We computed the density of states near the Fermi level, formation energy and volume per atom of 8 crystals of space group P4/m at the r2SCAN level in the unnamed code, and the table gathers the values. The mean atomic mass in the table is not a calculated quantity. It follows directly from the chemical formula.

| crystal | DOS within 0.2 eV of the Fermi level (states/eV per atom) | formation energy (eV/atom) | volume per atom (Å³) | mean atomic mass (u) |
|---|---|---|---|---|
| Ta2In3 | 0.54 | 0.2024 | 19.9 | 141.3 |
| GaNi5Hg4 | 0.55 | 0.1003 | 14.5 | 116.6 |
| Ta2Ga3 | 0.45 | −0.1830 | 16.1 | 114.2 |
| Ta2Al3 | 0.40 | −0.2869 | 16.2 | 88.6 |
| GaCd4Ni5 | 0.52 | −0.0373 | 14.1 | 81.3 |
| Zn4GaNi5 | 0.49 | −0.2751 | 11.6 | 62.5 |
| Mg4GaNi5 | 0.56 | −0.1779 | 13.3 | 46.0 |
| LuYB4C4 | 0.17 | −0.5561 | 10.0 | 35.5 |

- Crystals with a larger volume per atom tend to have a higher mean atomic mass as well, though not necessarily without exceptions.
- One departure concerns Ta2Al3 and GaNi5Hg4. With 16.2 Å³, Ta2Al3 has a larger volume per atom than GaNi5Hg4 with 14.5 Å³, but its mean atomic mass is lower: 88.6 u compared with 116.6 u.
- Of all the entries, Ta2In3 reaches the largest volume per atom (19.9 Å³), while LuYB4C4 has the smallest volume per atom (10.0 Å³).